Listed below are the electron affinity, ionisation energy and minimum direct gap of 10 films with (110) faces. All values were calculated at the r2SCAN level, with VASP 6.6.1 used throughout.

| crystal | crystal structure | film | electron affinity (eV) | ionisation energy (eV) | minimum direct gap (eV) |
|---|---|---|---|---|---|
| Mg2Sn(110) | antifluorite | 11.9 Å | 3.71 | 3.9 | 0.4 |
| SiGe(110) | zinc blende | 9.9 Å, H-capped | 3.32 | 4.6 | 1.3 |
| CuI(110) | zinc blende | 12.6 Å | 2.83 | 4.8 | 2.0 |
| MgTe(110) | rock salt | 8.4 Å | 3.72 | 5.1 | 1.4 |
| MgZn4O5(110) | I4/mmm | 8.5 Å | 3.40 | 5.1 | 2.0 |
| Si(110) | Ia-3 | 4.7 Å, H-capped | 2.84 | 5.2 | 2.4 |
| SiC(110) | zinc blende | 6.2 Å, H-capped | 2.48 | 5.3 | 2.9 |
| TlI(110) | CsCl type | 14.9 Å | 3.58 | 5.7 | 2.4 |
| H4BrN(110) | P-43m | 14.0 Å | 1.44 | 5.8 | 4.4 |
| TlPbI3(110) | Cmcm | 4.4 Å | 4.40 | 6.3 | 1.9 |

Where the minimum direct gap is larger, the electron affinity is mostly smaller. Not every pair fits. For TlI(110) the minimum direct gap is 2.4 eV and the electron affinity is 3.58 eV. For SiGe(110) they are 1.3 eV and 3.32 eV. The electron affinity of TlI(110) is larger, although its minimum direct gap is larger. An exception is likewise recorded for TlPbI3(110) relative to Mg2Sn(110). The larger minimum direct gap belongs to TlPbI3(110), at 1.9 eV against 0.4 eV, yet an electron affinity of 4.40 eV is obtained for TlPbI3(110), which is larger than the 3.71 eV of Mg2Sn(110).